### Crystals of three elements and their calculated elastic constant C13, elastic constant C11 and minimum optical phonon frequency

For 6 crystals of three elements the table gives elastic constant C13, elastic constant C11 and minimum optical phonon frequency. The numbers were calculated with PET-OMat-S, run in UPET 0.3.1. The mean atomic mass is not a calculated result. It follows directly from the formula.

```
crystal   structure  C13 (GPa)  C11 (GPa)  min. optical phonon at Γ (cm⁻¹)  mean atomic mass (u)
CdCo3O4       P-4m2      107.9      174.6                             65.9                    44
Fe4CoNi2       R-3m       83.9      284.8                            128.9                    57
SrAs2C         R-3m       21.0       27.4                             62.4                    62
AlCo6Mo      P4/mmm      153.4      257.1                            159.1                    60
Al2GaPt2       P3m1      103.1      218.3                             95.1                   103
NbMoN2        P-3m1      202.9      491.8                            160.7                    54
```

The highest elastic constant C11 belongs to NbMoN2, at 491.8 GPa, and the lowest elastic constant C11 to SrAs2C, at 27.4 GPa. Sort by elastic constant C11 and the minimum optical phonon frequency mostly climbs along, though a few crystals step out of line. Fe4CoNi2 breaks this: its elastic constant C11 is higher than that of AlCo6Mo, 284.8 GPa against 257.1 GPa, yet its minimum optical phonon frequency is lower, 128.9 cm⁻¹ against 159.1 cm⁻¹.